Table of minimum optical phonon frequency and mean nearest-neighbour distance for crystals with the fluorite structure

Here we list 9 crystals with the fluorite structure together with their minimum optical phonon frequency and mean nearest-neighbour distance. The values are results of SevenNet-l3i5 calculations that we run in SevenNet 0.13.0.

```
crystal,min. optical phonon at Γ (cm⁻¹),mean nearest-neighbour distance (Å)
CrH2,690,1.7785
TiH2,1074,1.9160
ErH2,814,2.2215
ZrO2,212,2.2296
NiCu2,170,2.3748
AcH2,704,2.5579
AlMo2,-89,2.6190
PtW2,75,2.6296
IrSn2,92,2.7876
```

Crystals with a higher minimum optical phonon frequency mostly have a smaller mean nearest-neighbour distance. The tendency does not hold for ErH2 and CrH2. With 814 cm⁻¹ against 690 cm⁻¹, ErH2 has the higher minimum optical phonon frequency, yet its mean nearest-neighbour distance (2.2215 Å) is larger than that of CrH2 (1.7785 Å). At the top of the range for mean nearest-neighbour distance stands IrSn2 with 2.7876 Å. At the bottom stands CrH2 with 1.7785 Å. Negative frequencies in the table mark imaginary modes. When one appears, the structure is not stable as given.